**Band gaps of crystals that contain tin**

The table gives calculated values of the band gaps for 11 crystals that contain tin. The calculations were done in GPAW with HSE06@PBE. The crystal structures used here had been relaxed beforehand with a different method, rev-vdW-DF2. The mean atomic mass does not come from the calculations, since it is fixed by the chemical formula.

```
crystal           band gap (eV)  mean atomic mass (u)
GeSnS2 (Pma2)              1.14                 63.86
CdSnO2 (Cm)                1.20                 65.78
SnO (Pbcm)                 2.41                 67.35
SnO (Pmn2_1)               2.16                 67.35
CdSnS2 (P-6m2)             0.93                 73.81
CdSn3S4 (C2/m)             0.57                 74.60
Sn2PbO3 (Pmmn)             1.06                 82.10
Sn2SeS (Pmn2_1)            0.98                 87.11
GeSnSe2 (Cm)               0.98                 87.32
GeSnTeS (Pmc2_1)           0.58                 87.75
PtSnSe2S2 (P2/m)           0.64                 89.31
```

On the whole, the mean atomic mass tends to be lower where the band gap is larger. An exception is GeSnSe2: its band gap is larger than that of CdSn3S4 (0.98 eV against 0.57 eV), yet its mean atomic mass is higher (87.32 u against 74.60 u). The band gap ranges from 0.57 eV for CdSn3S4 up to 2.41 eV for SnO (Pbcm). If the table is split, the 4 crystals that contain oxygen give a mean band gap of 1.71 eV, and the remaining crystals give 0.83 eV.